Unnamed-code calculations with PBEsol gave the mean nearest-neighbour distance, density and formation energy of the 6 crystals that contain phosphorus tabulated below. The mean atomic mass is not calculated but follows from the formula.

```
crystal      structure  mean nearest-neighbour distance (Å)  density (g/cm³)  mean atomic mass (u)  formation energy (eV/atom)
Ga3PN2            P3m1                               2.0112              5.3                 44.69                      −0.289
Al5As2PN2          R3m                               2.1266              3.4                 34.37                      −0.494
AlGaPN           I-4m2                               2.2922              4.6                 35.42                       0.023
Ni4Bi3AsP4          P1                               2.3496              8.7                 88.38                      −0.176
Al3InSbAs2P       Amm2                               2.6001              5.2                 62.29                      −0.133
Ca3Ag3Bi2P         P-6                               2.8256              7.1                 99.20                      −0.647
```

Of these crystals, Ni4Bi3AsP4 has the highest density, at 8.7 g/cm³, and Al5As2PN2 the lowest density, at 3.4 g/cm³. As a rule, the density is higher where the mean atomic mass is higher. The tendency fails for Al3InSbAs2P compared with Ga3PN2: mean atomic mass 62.29 u against 44.69 u, yet density 5.2 g/cm³ against 5.3 g/cm³, so its density is lower despite its higher mean atomic mass. The density of a crystal is its mean atomic mass over its volume per atom. For mass in u and volume in Å³, the factor 1.6605 converts the ratio to g/cm³. Mean density: 4.4 g/cm³ for the 3 crystals that contain aluminium, 7.0 g/cm³ for the rest.